For 8 crystals of three elements we have calculated the minimum direct gaps with LDA, and the runs were done in SIESTA. The results are tabulated below. Before these calculations, all structures were relaxed with PBE. The mean atomic mass given in the table is simply taken from the formula of each crystal.

```json
[
  {"crystal": "ZrTiO4", "structure": "I4_1/amd", "mean atomic mass (u)": 33.8, "minimum direct gap (eV)": 3.2},
  {"crystal": "AlBiO3", "structure": "R3c", "mean atomic mass (u)": 56.8, "minimum direct gap (eV)": 2.9},
  {"crystal": "CdAl2O4", "structure": "spinel", "mean atomic mass (u)": 32.9, "minimum direct gap (eV)": 2.6},
  {"crystal": "Al3InN4", "structure": "Cm", "mean atomic mass (u)": 31.5, "minimum direct gap (eV)": 2.3},
  {"crystal": "Zr2TiO6", "structure": "P-3m1", "mean atomic mass (u)": 36.3, "minimum direct gap (eV)": 2.0},
  {"crystal": "B3As3N8", "structure": "Pm", "mean atomic mass (u)": 26.4, "minimum direct gap (eV)": 0.9},
  {"crystal": "GaAlAs2", "structure": "Pmn2_1", "mean atomic mass (u)": 61.6, "minimum direct gap (eV)": 0.8},
  {"crystal": "Ge3Sn3N8", "structure": "P-6", "mean atomic mass (u)": 49.0, "minimum direct gap (eV)": 0.6}
]
```

Minimum direct gap runs from 0.6 eV for Ge3Sn3N8 up to 3.2 eV for ZrTiO4. No obvious pattern links the minimum direct gap of these crystals to their mean atomic mass. Taking only the 4 crystals that contain oxygen gives a mean minimum direct gap of 2.7 eV. The rest of the table gives 1.1 eV.